Using UPET with PET-OMat-S, we calculated the outward shift of the neighbours and maximum shift of a host atom of 9 point defects in crystals that contain phosphorus, and the results are collected in the table.

| crystal | crystal structure | defect | mean outward shift of neighbours (Å) | max. shift of a host atom (Å) |
|---|---|---|---|---|
| Ga2SbP | P-4m2 | P-on-Ga antisite, cell of 32 atoms | 0.016 | 0.199 |
| Al2AsP | P-4m2 | As-on-Al antisite, cell of 32 atoms | 0.131 | 0.166 |
| BaCd2P2 | P-3m1 | Cd vacancy, cell of 29 atoms | 0.079 | 0.179 |
| Na6AsPS8 | P-4 | As-on-S antisite (next to 1 P), cell of 32 atoms | 0.044 | 0.245 |
| Sr3P2O8 | R-3m | P vacancy, cell of 51 atoms | −0.276 | 1.452 |
| AlGaIn4P6 | Pm | Al-on-P antisite (next to 1 Ga and 3 In), cell of 24 atoms | 0.095 | 0.139 |
| MnPS3 | – | Mn vacancy, sheet, cell of 29 atoms | 0.105 | 0.154 |
| Al7As5P2 | R3m | P vacancy (site 1 of 2), cell of 55 atoms | −0.112 | 0.426 |
| Al2Ga3InP6 | P-4m2 | Al-on-P antisite (site 1 of 3), cell of 24 atoms | 0.150 | 0.176 |

The Al-on-P antisite in Al2Ga3InP6 has the largest outward shift of the neighbours in the table, at 0.150 Å, and the P vacancy in Sr3P2O8 the smallest, at −0.276 Å. Outward shift of the neighbours and maximum shift of a host atom tend to move in opposite directions here: where the outward shift of the neighbours is larger, the maximum shift of a host atom is usually smaller. The Al-on-P antisite in Al2Ga3InP6 and the Al-on-P antisite in AlGaIn4P6 run against this tendency: the Al-on-P antisite in Al2Ga3InP6 has the larger outward shift of the neighbours of the two (0.150 Å against 0.095 Å), yet its maximum shift of a host atom is larger (0.176 Å against 0.139 Å).